**Crystals that contain silicon: calculated volume per atom and density**

The values in this table were calculated, not taken from elsewhere: volume per atom and density for 18 crystals that contain silicon, from PBEsol+D4 runs in VASP. The mean atomic mass did not need a calculation and simply followed from the chemical formula.

| crystal | structure | mean atomic mass (u) | volume per atom (Å³) | density (g/cm³) |
|---|---|---|---|---|
| Hf2Si | I4/mcm | 128.4 | 17.97 | 11.9 |
| EuAl2Si2 | P-3m1 | 52.4 | 20.15 | 4.3 |
| NiSi2 | fluorite | 38.3 | 12.85 | 4.9 |
| SiTe | P6/mmm | 77.8 | 22.72 | 5.7 |
| SrAuSi3 | I4mm | 73.8 | 18.66 | 6.6 |
| WSi2 | P6_222 | 80.0 | 13.12 | 10.1 |
| SiO2 | Imma | 20.0 | 17.95 | 1.9 |
| TiSi2 | Fddd | 34.7 | 13.55 | 4.2 |
| TaSi2 | P6_422 | 79.0 | 14.13 | 9.3 |
| Si3O | P6_322 | 25.1 | 13.20 | 3.2 |
| ScSi2 | P6/mmm | 33.7 | 16.07 | 3.5 |
| Ni2Si | P6_3/mmc | 48.5 | 10.44 | 7.7 |
| WSi2 | I4/mmm | 80.0 | 13.18 | 10.1 |
| NbSi | rock salt | 60.5 | 16.34 | 6.1 |
| SiC | wurtzite | 20.0 | 10.24 | 3.3 |
| TaSi2 | P6_222 | 79.0 | 14.13 | 9.3 |
| SiO | CsCl type | 22.0 | 10.53 | 3.5 |
| MoSi2 | I4/mmm | 50.7 | 13.07 | 6.4 |

Of all the crystals in the table, Hf2Si came out with the highest density, 11.9 g/cm³, while SiO2 came out with the lowest density, 1.9 g/cm³. There was a general tendency for a higher density to go with a higher mean atomic mass. Ni2Si and SiTe did not fit this. The density of Ni2Si was higher (7.7 g/cm³ against 5.7 g/cm³), but its mean atomic mass was lower, 48.5 u against 77.8 u. Ni2Si had the lighter atoms, yet SiTe was less dense. The reason was the larger volume per atom of SiTe, 22.72 Å³ compared with 10.44 Å³, since density is the mean atomic mass divided by the volume per atom. Averaged over the 3 crystals that contain oxygen, the density was 2.9 g/cm³. For the others the mean was 6.9 g/cm³.